## Films with (110) faces: surface energy and density of states near the Fermi level

This table holds surface energy and density of states near the Fermi level of 8 films with (110) faces. None of it is measured. I calculated everything with r2SCAN+SOC in the unnamed code.

<table>
<tr><th>crystal</th><th>crystal structure</th><th>film</th><th>surface energy (J/m²)</th><th>DOS within 0.2 eV of the Fermi level (states/eV per atom)</th></tr>
<tr><td>InAs(110)</td><td>rock salt</td><td>4.0 Å</td><td>0.457</td><td>0.3</td></tr>
<tr><td>La2BiTe(110)</td><td>I4_1/amd</td><td>9.2 Å</td><td>0.853</td><td>0.6</td></tr>
<tr><td>Ra(110)</td><td>bcc</td><td>17.9 Å</td><td>0.282</td><td>1.1</td></tr>
<tr><td>TaMoN(110)</td><td>P4/nmm</td><td>10.8 Å</td><td>2.528</td><td>0.4</td></tr>
<tr><td>TaVC2(110)</td><td>P4/mmm</td><td>4.3 Å</td><td>1.693</td><td>0.5</td></tr>
<tr><td>TaAlCu2(110)</td><td>P4/mmm</td><td>10.1 Å</td><td>1.992</td><td>0.6</td></tr>
<tr><td>PbBi(110)</td><td>P4/mmm</td><td>15.0 Å</td><td>0.304</td><td>0.6</td></tr>
<tr><td>VRh8(110)</td><td>I4/mmm</td><td>11.3 Å</td><td>2.473</td><td>1.3</td></tr>
</table>

I find no clear relation between the surface energy and the density of states near the Fermi level in this table. Crystals that contain tantalum (3 of them) show a mean surface energy of 2.071 J/m². The others show 0.874 J/m². Of all entries, TaMoN(110) has the highest surface energy (2.528 J/m²) and Ra(110) the lowest (0.282 J/m²).